The data set covers 10 point defects in crystals that contain antimony. For each of them it gives the distance to the site's neighbours and substitution energy, calculated with PBE+D3(BJ) using VASP.

```
crystal,crystal structure,defect,mean distance to neighbours (Å),substitution energy (eV)
Sb4SeS5,Cm,"Sn-doped, cell of 30 atoms",2.7922,-0.19
VSbS4,P-6m2,"Ti-doped, cell of 24 atoms",2.4585,-1.16
Sb2Te2S,P3m1,"Cl-doped, cell of 45 atoms",2.9512,-0.22
SbSBr,Pnma,"Te-doped, cell of 24 atoms",3.0015,2.03
Sc2BiSbTe2Se4,P1,"P-doped, cell of 30 atoms",2.6439,0.71
BiSbS2I2,Pmc2_1,"Sn-doped, cell of 24 atoms",2.6307,0.54
SbI3,R-3,"Pb-doped, −0.5% biaxial strain in the (0001) plane, cell of 32 atoms",3.1650,0.02
Sb4Se3S3,Pmc2_1,"As-doped, cell of 40 atoms",2.9302,1.48
SbBr3,C2/m,"Cl-doped, cell of 32 atoms",2.6960,-0.12
Sb2Te2Se,C2/m,"I-doped, cell of 30 atoms",3.2723,-0.06
```

Sorting the entries by substitution energy does not put them in any recognisable order of distance to the site's neighbours. The largest distance to the site's neighbours in the table belongs to I-doped Sb2Te2Se, at 3.2723 Å, and the smallest to Ti-doped VSbS4, at 2.4585 Å.

All defects are taken as neutral. Their energies refer to exchange of atoms with the pure elements.